**Crystals that contain oxygen: median optical transition energy, band gap and extinction coefficient at 193 nm**

VASP 6.6.1 calculations at the SCAN level gave the median optical transition energy, band gap and extinction coefficient at 193 nm of 13 crystals that contain oxygen shown in the table.

```
crystal              median optical transition energy (eV)  band gap (eV)  extinction coefficient at 193 nm
ScTaSn2O6 (Fm-3m)                                    5.560            2.2                               2.2
Ta2PbBi2O9 (I4/mmm)                                  6.394            2.1                               2.0
BaTa2Bi2O9 (I4/mmm)                                  6.692            2.4                               1.7
LaTaSn2O6 (Fm-3m)                                    4.681            1.5                               1.6
NaNbO3 (P4mm)                                        5.777            2.1                               1.1
LaAlO3 (R-3c)                                        9.725            4.5                               1.0
Ba3SnO4 (Amm2)                                       7.024            2.0                               0.9
BaHfP2O8 (P-3m1)                                    11.940            5.1                               0.5
SrCaSn2O6 (P4/mmm)                                   9.262            2.3                               0.4
Ca2GeO4 (I4/mmm)                                     9.832            3.8                               0.4
BaHfSb2O8 (P-3m1)                                    8.613            3.0                               0.3
MgSiO3 (Cmcm)                                       14.437            6.0                               0.1
BeO (P4_2/mnm)                                      15.211            8.1                               0.0
```

For most crystals in the table, a higher median optical transition energy corresponds to a larger band gap. Ba3SnO4 has a higher median optical transition energy than ScTaSn2O6 (7.024 eV against 5.560 eV), but its band gap is smaller (2.0 eV against 2.2 eV). The mean median optical transition energy is 5.832 eV for the 4 crystals that contain tantalum and 10.202 eV for all other crystals in the table.